Computed outward shift of the neighbours, maximum shift of a host atom and defect formation energy for point defects in crystals that contain tantalum

The table below lists the outward shift of the neighbours, maximum shift of a host atom and defect formation energy of 11 point defects in crystals that contain tantalum, all calculated with PBEsol in the unnamed plane-wave code.

\begin{tabular}{lrrrrr}
\hline
crystal & crystal structure & defect & mean outward shift of neighbours (Å) & max. shift of a host atom (Å) & defect formation energy (eV) \\
\hline
Ta5NbN6 & Pm & Nb-on-Ta antisite (site 4 of 5), cell of 24 atoms & 0.01 & 0.01 & 0.04 \\
HfTa2NbC4 & C2/m & Nb-on-Ta antisite, cell of 32 atoms & 0.01 & 0.02 & 0.13 \\
TaWN2 & Pmm2 & W-on-Ta antisite, cell of 32 atoms & 0.00 & 0.02 & 2.14 \\
TaNi5 & F-43m & Ni-on-Ta antisite, cell of 24 atoms & 0.00 & 0.04 & 1.84 \\
Ba2ScTaO6 & P4/mmm & O vacancy (next to 1 Sc and 1 Ta), cell of 29 atoms & 0.05 & 0.08 & 6.15 \\
HfTaNbC3 & Imm2 & Nb vacancy, cell of 29 atoms & 0.08 & 0.11 & 5.73 \\
TaSi2 & P6\_222 & Si vacancy, cell of 26 atoms & -0.03 & 0.12 & 1.65 \\
Zr2HfTaS8 & – & Zr vacancy (site 1 of 2), sheet, cell of 23 atoms & 0.02 & 0.18 & 6.96 \\
SrTaNO2 & C2/m & Ta vacancy (site 2 of 3), cell of 39 atoms & 0.13 & 0.28 & 14.49 \\
TaNbO5 & Amm2 & O vacancy (next to 1 Nb and 1 Ta), +2.4\% biaxial strain in the (001) plane, cell of 27 atoms & 0.36 & 0.44 & 5.59 \\
KLiTa2O6 & R3 & O vacancy (4-fold site), cell of 29 atoms & 0.11 & 0.88 & 6.08 \\
\hline
\end{tabular}

Of all the crystals in the table, the O vacancy in TaNbO5 has the largest outward shift of the neighbours at 0.36 Å, while the Si vacancy in TaSi2 has the smallest outward shift of the neighbours at -0.03 Å. A larger maximum shift of a host atom mostly goes with a larger outward shift of the neighbours here, although the trend is not strict. The Si vacancy in TaSi2 goes against this: its maximum shift of a host atom is larger than that of the Nb-on-Ta antisite in Ta5NbN6 (0.12 Å against 0.01 Å), yet its outward shift of the neighbours is smaller (-0.03 Å against 0.01 Å). The Zr vacancy in Zr2HfTaS8 is a further exception. Its maximum shift of a host atom is larger than that of the Nb vacancy in HfTaNbC3 (0.18 Å against 0.11 Å), yet its outward shift of the neighbours is smaller than that of the Nb vacancy in HfTaNbC3 (0.02 Å against 0.08 Å). The 4 crystals that contain oxygen have a mean outward shift of the neighbours of 0.16 Å. The others average 0.01 Å. All defects here are neutral. Their energies refer to atoms exchanged with the pure elements.